# Table of longitudinal speed of sound, Poisson's ratio, minimum direct gap and elastic constant C44 for crystals that contain lead

Calculations with PBE in Quantum ESPRESSO provide the longitudinal speed of sound, Poisson's ratio, minimum direct gap and elastic constant C44 of 18 crystals that contain lead, which are given in the table below.

| crystal | structure | longitudinal speed of sound (km/s) | Poisson's ratio | minimum direct gap (eV) | C44 (GPa) |
|---|---|---|---|---|---|
| PbTiO3 | cubic perovskite | 6.032 | 0.275 | 1.69 | 97.3 |
| PtPb3S8 | R-3m | 3.110 | 0.249 | 0.28 | 18.1 |
| Ba2ZrPbO6 | Fm-3m | 5.637 | 0.257 | 2.05 | 69.7 |
| PbF2 | fluorite | 3.603 | 0.349 | 4.57 | 20.4 |
| Sr2ZrPbO6 | P4/mmm | 5.990 | 0.269 | 1.89 | 59.8 |
| SiPbC2 | I-42d | 6.115 | 0.197 | 1.49 | 144.3 |
| SrPbCl4 | R-3m | 3.538 | 0.347 | 4.15 | 18.2 |
| Cs2PbF6 | Fm-3m | 1.905 | 0.331 | 3.81 | 4.0 |
| Ti2SnPbO6 | P4mm | 4.258 | 0.253 | 2.20 | 28.2 |
| CsPbCl3 | cubic perovskite | 2.963 | 0.314 | 2.20 | 5.1 |
| CsPbBr3 | cubic perovskite | 2.570 | 0.313 | 1.79 | 4.2 |
| CsPbI3 | cubic perovskite | 2.281 | 0.307 | 1.48 | 3.5 |
| RbPb2PBr2 | P-6m2 | 2.799 | 0.296 | 0.29 | 16.4 |
| Si5PbC6 | P31m | 8.847 | 0.179 | 2.55 | 126.5 |
| Ba2TiPbO6 | P4mm | 5.242 | 0.243 | 1.26 | 66.4 |
| HfNiPb | half-Heusler | 4.047 | 0.262 | 1.14 | 60.4 |
| ZrHfPb2O6 | P4/mmm | 5.493 | 0.282 | 2.36 | 67.4 |
| PbS | rock salt | 3.571 | 0.260 | 0.49 | 20.1 |

A tendency can be seen in the table: a higher longitudinal speed of sound mostly comes with a higher elastic constant C44. An exception is Sr2ZrPbO6. Its longitudinal speed of sound of 5.990 km/s exceeds the 5.242 km/s of Ba2TiPbO6, but its elastic constant C44, 59.8 GPa, is lower than that of Ba2TiPbO6, 66.4 GPa. Averaged over the 4 crystals that contain caesium, the elastic constant C44 is 4.2 GPa. For the remaining crystals the mean is 58.1 GPa.